**Computed ionisation energy, minimum direct gap and electron affinity across a set of films with (010) faces**

This table reports the ionisation energy, minimum direct gap and electron affinity of 9 films with (010) faces, calculated with PBE+D3(BJ) using CP2K 2026.2. For every crystal, the structure entering these calculations had first been relaxed with PBEsol.

| crystal | crystal structure | film | ionisation energy (eV) | minimum direct gap (eV) | electron affinity (eV) |
|---|---|---|---|---|---|
| Sr3As4(010) | Fdd2 | 4.4 Å | 3.403 | 1.16 | 2.302 |
| GaAlN2(010) | Pmc2_1 | 16.3 Å | 5.833 | 2.52 | 3.437 |
| Ge5Sn(010) | Imm2 | 6.2 Å, H-capped | 4.323 | 1.00 | 3.730 |
| AlGaInP3(010) | Imm2 | 4.0 Å | 5.555 | 1.73 | 3.825 |
| AlGaS3(010) | Cm | 5.4 Å | 5.739 | 1.72 | 4.023 |
| MgZn3O4(010) | Cm | 8.1 Å | 5.928 | 1.74 | 4.187 |
| MgCd3O4(010) | Amm2 | 13.0 Å | 5.533 | 0.60 | 4.934 |
| Cd2SnO4(010) | Pbam | 10.0 Å | 5.899 | 0.72 | 5.180 |
| SiGeO4(010) | P2_1/c | 6.5 Å | 8.588 | 2.94 | 5.643 |

In most cases, a larger electron affinity goes together with a higher ionisation energy. An exception is MgCd3O4(010): its electron affinity (4.934 eV) is larger than that of GaAlN2(010) (3.437 eV), yet its ionisation energy, 5.533 eV, is lower than that of GaAlN2(010) (5.833 eV).